Each of the 7 crystals of space group I4/mmm in the table was calculated with SCAN in VASP 6.6.1, and the table gives the resulting density of states near the Fermi level and maximum atomic spin moment. Before these calculations, all structures were relaxed with PBEsol.

```
crystal   DOS within 0.2 eV of the Fermi level (states/eV per atom)  max. spin moment of an atom (μB)
Ni3Ag4                                                         0.65                               0.7
Ce2BiO2                                                        1.00                               0.7
VPt3                                                           0.77                               1.2
Co4Ni3                                                         0.78                               1.9
CsMn2P2                                                        0.49                               2.2
SrFePbBi                                                       0.84                               3.1
SrMnPbBi                                                       0.68                               4.1
```

Averaged over the 3 crystals that contain bismuth, the maximum atomic spin moment is 2.6 μB, while the remaining crystals average 1.5 μB. Knowing the maximum atomic spin moment of a crystal in this set says little about its density of states near the Fermi level.